### Tabulated mean nearest-neighbour distance and density for crystals that contain molybdenum

Calculated values of the mean nearest-neighbour distance and density are given below for 16 crystals that contain molybdenum. They were obtained with PBE+D3(BJ), using the unnamed plane-wave code. Unlike the other quantities, the mean atomic mass follows from the formula and is not a calculated result.

```
crystal     structure  mean nearest-neighbour distance (Å)  density (g/cm³)  mean atomic mass (u)
W3MoO8           Imm2                               2.0371             9.30                 64.62
W3MoS6O2           Cm                               2.2345             7.39                 72.65
ReMoS4           C2/m                               2.3849             6.67                 68.40
TiReWMoS8        Pmm2                               2.3927             6.22                 64.20
W2MoS6             Cm                               2.4030             6.98                 72.89
W2MoSeS5           Cm                               2.4155             7.30                 78.10
W2MoSnS8         Pmm2                               2.4281             6.23                 69.90
Mo2Se3S          P3m1                               2.4853             6.68                 76.81
WMoSe3S          P3m1                               2.4897             7.94                 91.46
WMoSe4           Pmma                               2.5293             8.33                 99.28
Mo2Te2SeS        P3m1                               2.5557             7.34                 93.02
WMoTeSe3         P3m1                               2.5643             8.56                107.38
W3MoTe4Se4         Pm                               2.6142             9.10                122.81
Mo2Te3Se         P3m1                               2.6566             7.87                108.95
NbMo3Te8           Pm                               2.7406             7.95                116.80
MoSnTe4        P2_1/m                               2.8244             7.48                120.84
```

- The mean nearest-neighbour distance ranges from 2.0371 Å for W3MoO8 to 2.8244 Å for MoSnTe4.
- Crystals with a larger mean nearest-neighbour distance tend to have a higher mean atomic mass as well.
- An exception is provided by TiReWMoS8 and W3MoS6O2. The mean nearest-neighbour distance is larger for TiReWMoS8, at 2.3927 Å compared with 2.2345 Å, yet the mean atomic mass of TiReWMoS8 is lower, at 64.20 u compared with 72.65 u.
- A similar exception is presented by W2MoSnS8 relative to W2MoS6. The mean nearest-neighbour distance of W2MoSnS8 is larger (2.4281 Å against 2.4030 Å), while its mean atomic mass is lower, with 69.90 u compared with 72.89 u.